## Ionisation energy, electron affinity and minimum direct gap of films that contain silicon

The ionisation energy, electron affinity and minimum direct gap below are computed values. We got them with HSE06@PBE in GPAW 26.7.0, for 13 films that contain silicon. We didn't relax the structures in this step. They'd been relaxed with PBE before.

```
crystal	crystal structure	film	ionisation energy (eV)	electron affinity (eV)	minimum direct gap (eV)
In2Si2O7(110)	C2/m	10.5 Å	8.7	4.795	4.03
SiS2(110)	I-42d	8.0 Å	7.5	4.058	3.49
CdSiAs2(110)	I-42d	8.5 Å	5.5	4.029	1.48
SiSe2(110)	I-42d	10.6 Å	6.8	3.906	2.92
SiO2(10-10)	R32	9.3 Å	9.3	3.659	5.65
Si3Pb2C5(100)	C2	3.7 Å	4.4	3.448	1.07
ZnSiN2(010)	Pna2_1	6.3 Å	7.1	3.392	4.01
TaSi2BiO8(100)	I-4m2	6.9 Å	7.6	3.344	4.24
SiGe2(100)	C2/m	12.0 Å, H-capped	4.7	3.187	1.58
SiC(110)	zinc blende	15.4 Å, H-capped	5.7	3.040	2.64
Si4GeSn(100)	Imm2	4.0 Å, H-capped	5.2	2.909	2.26
ZrSiO4(001)	I4_1/a	10.6 Å	8.7	2.621	6.15
MgSiN2(010)	Pna2_1	16.2 Å	6.4	2.133	4.49
```

For the ionisation energy, the two ends are SiO2(10-10) at 9.3 eV and Si3Pb2C5(100) at 4.4 eV. Put the minimum direct gap next to the ionisation energy. Mostly, when one goes up, so does the other. Here's an exception. The minimum direct gap of MgSiN2(010), 4.49 eV, is larger than the 3.49 eV of SiS2(110). Even so, the ionisation energy of MgSiN2(010) is lower: 6.4 eV, where SiS2(110) has 7.5 eV.